Here we give the net spin moment per atom and degree of spin polarisation near the Fermi level for 13 crystals that contain carbon. These are calculated values, obtained with PBEsol in FLEUR. The structures were not relaxed with the method used for these calculations. They come from an earlier relaxation with PBE.

```
crystal     structure  net moment per atom (μB)  degree of spin polarisation (%)
VTl2CS          P-6m2                     0.180                            72.43
GaFe3C          Pm-3m                     0.630                            57.75
AlFe3C          Pm-3m                     0.599                            57.37
HfCr2CN2         P3m1                     0.737                            47.27
Mn2FeSiC       P4/mmm                     0.413                            45.36
NbCr3C4          Pmmm                     0.491                            42.86
Mn3AlC          Pm-3m                     0.785                            41.95
Mn6GaInC2      P4/mmm                     0.959                            41.91
Mn3GaC          Pm-3m                     0.821                            40.10
VCr3C4           Pmmm                     0.297                            31.42
ScMn5Sn2C2     I4/mmm                     1.367                            14.80
TaRuC2         P4/mmm                     0.089                            11.87
FeCo2SnC       P4/mmm                     0.392                             6.52
```

At the two ends of the degree of spin polarisation near the Fermi level range stand VTl2CS, at the top with 72.43 %, and FeCo2SnC, at the bottom with 6.52 %. We see no consistent pattern linking degree of spin polarisation near the Fermi level to net spin moment per atom among these crystals.